**Table: maximum shift of a host atom and outward shift of the neighbours, point defects in crystals that contain carbon**

Below are 15 point defects in crystals that contain carbon with their maximum shift of a host atom and outward shift of the neighbours. All values were calculated in tblite at the GFN1-xTB level.

| crystal | crystal structure | defect | max. shift of a host atom (Å) | mean outward shift of neighbours (Å) |
|---|---|---|---|---|
| TiC | R-3m | C vacancy, +3% biaxial strain in the (111) plane, cell of 31 atoms | 0.040 | 0.038 |
| HfTi3C2N2 | Pmmm | Hf vacancy, cell of 31 atoms | 0.076 | 0.001 |
| Ti4C3N | R-3m | Ti vacancy (next to 3 C and 3 N), cell of 31 atoms | 0.124 | 0.102 |
| Ti4CN3 | Cmmm | Ti vacancy (next to 1 C and 5 N), cell of 31 atoms | 0.135 | 0.110 |
| Ti8CN3 | P-4m2 | Ti vacancy (site 1 of 4), cell of 23 atoms | 0.137 | 0.096 |
| HfTi4C2N3 | Cm | Ti vacancy (site 1 of 4), cell of 29 atoms | 0.144 | 0.113 |
| HfTi3CN3 | R3m | Ti vacancy (site 1 of 3), +4.5% biaxial strain in the (0001) plane, cell of 31 atoms | 0.179 | 0.166 |
| Ge3C | P3m1 | Ge-on-C antisite (site 1 of 2), cell of 32 atoms | 0.276 | 0.243 |
| SiC | wurtzite | C-on-Si antisite, −0.75% biaxial strain in the (0001) plane, cell of 36 atoms | 0.291 | -0.263 |
| TaSi3C4 | P3m1 | C-on-Si antisite (site 1 of 3), cell of 32 atoms | 0.293 | -0.266 |
| NbSi3C4 | P3m1 | Si vacancy (site 1 of 3), cell of 31 atoms | 0.297 | 0.271 |
| Si3GeSnC3 | P3m1 | C vacancy (next to 1 Si), cell of 31 atoms | 0.313 | -0.249 |
| Si7SnC8 | Cm | Si vacancy (site 3 of 7), cell of 31 atoms | 0.713 | 0.429 |
| Si5PbC6 | Cm | Si vacancy (site 4 of 5), cell of 23 atoms | 1.031 | 0.223 |
| Si4Ge4SnC | Cm | Si vacancy (site 3 of 4), cell of 29 atoms | 1.919 | -0.555 |

The Si vacancy in Si4Ge4SnC has the largest maximum shift of a host atom, at 1.919 Å. The C vacancy in TiC has the smallest, at 0.040 Å. The outward shift of the neighbours does not follow the maximum shift of a host atom in any obvious way across these crystals. The C-on-Si antisite in TaSi3C4 and the Si vacancy in NbSi3C4 have nearly the same maximum shift of a host atom (0.293 Å and 0.297 Å) but clearly different outward shifts of the neighbours (-0.266 Å and 0.271 Å). The 3 crystals that contain tin have a mean maximum shift of a host atom of 0.982 Å, the others one of 0.252 Å.